For 10 crystals of three elements, the density and mean nearest-neighbour distance were calculated with PBEsol. The program used was GPAW. The table below shows the results. The column with the mean atomic mass was not calculated. It is obtained from the formula of each crystal.

| crystal | structure | density (g/cm³) | mean nearest-neighbour distance (Å) | mean atomic mass (u) |
|---|---|---|---|---|
| Ta3NbW4 | Pmmm | 17.2 | 2.7603 | 171.39 |
| TlAuPd2 | P4_2/mmc | 15.1 | 2.8059 | 153.55 |
| CoNiCu | I4mm | 9.3 | 2.4325 | 60.39 |
| Rb2Pb3Bi | R-3m | 7.8 | 3.5248 | 166.92 |
| Tl3SbS3 | R3m | 7.4 | 2.6818 | 118.73 |
| V6As5P | P-62m | 6.8 | 2.4252 | 59.27 |
| Ga2GeTe4 | I-4m2 | 6.5 | 2.7920 | 103.21 |
| AlInAs2 | I-42d | 4.8 | 2.5034 | 72.91 |
| CaCo2S4 | spinel | 3.8 | 2.3252 | 40.88 |
| Rb3YF6 | I4/mmm | 3.3 | 2.3116 | 45.93 |

The table shows a tendency for the mean nearest-neighbour distance to increase with the mean atomic mass. Some crystals do not fit this tendency. The tendency does not hold for Ta3NbW4 and TlAuPd2. For Ta3NbW4, the mean atomic mass is 171.39 u and the mean nearest-neighbour distance is 2.7603 Å. For TlAuPd2, they are 153.55 u and 2.8059 Å. So Ta3NbW4 has the higher mean atomic mass but the smaller mean nearest-neighbour distance.